## Transverse speed of sound, estimated Vickers hardness and Poisson's ratio of crystals that contain germanium

The table lists 16 crystals that contain germanium together with their transverse speed of sound, estimated Vickers hardness and Poisson's ratio, as calculated with SevenNet-l3i5 in SevenNet 0.13.0. The mean atomic mass is not a calculated result. It follows directly from the formula.

| crystal | transverse speed of sound (km/s) | estimated Vickers hardness (GPa) | mean atomic mass (u) | Poisson's ratio |
|---|---|---|---|---|
| Si7GeC8 (R3m) | 5.943 | 18.9 | 22.83 | 0.247 |
| Si3Ge3N8 (C2) | 5.076 | 18.0 | 29.59 | 0.263 |
| SiGe (Pmm2) | 3.199 | 5.9 | 50.36 | 0.288 |
| Si4GeSnN8 (P1) | 4.798 | 15.6 | 29.70 | 0.293 |
| Si5Ge6Sn (Cm) | 2.824 | 5.0 | 57.91 | 0.294 |
| Si5Ge6Sn (C2) | 2.835 | 5.1 | 57.91 | 0.296 |
| Si3Ge2SnN8 (C2) | 4.445 | 14.4 | 32.88 | 0.298 |
| Si3Ge11Sn2 (Pm) | 2.356 | 4.0 | 70.04 | 0.302 |
| Ge3Sn3N8 (P-6) | 3.070 | 7.8 | 49.01 | 0.304 |
| Si4Ge3C (P-43m) | 3.130 | 5.6 | 42.78 | 0.305 |
| SiGeSnN4 (I2_12_12_1) | 3.804 | 11.7 | 39.35 | 0.308 |
| Si2Ge3Sn (Imm2) | 2.548 | 4.4 | 65.46 | 0.312 |
| SiGe2Sn3N8 (C2) | 3.203 | 8.9 | 45.82 | 0.323 |
| Si2Ge11Sn3 (Pm) | 2.158 | 3.5 | 75.70 | 0.326 |
| SiGe3Sn2 (Cm) | 2.090 | 3.3 | 80.57 | 0.331 |
| GeSn (zinc blende) | 1.683 | 2.3 | 95.67 | 0.370 |

The Poisson's ratio ranges from 0.247 for Si7GeC8 up to 0.370 for GeSn. Where the transverse speed of sound is higher, the Poisson's ratio is usually lower. SiGeSnN4 and Si5Ge6Sn (Cm) go against this. The transverse speed of sound of SiGeSnN4 is higher (3.804 km/s versus 2.824 km/s), but its Poisson's ratio, 0.308, is higher than the 0.294 of Si5Ge6Sn (Cm). If we take only the 12 crystals that contain tin, their mean Poisson's ratio is 0.313, while the rest of the table averages 0.276.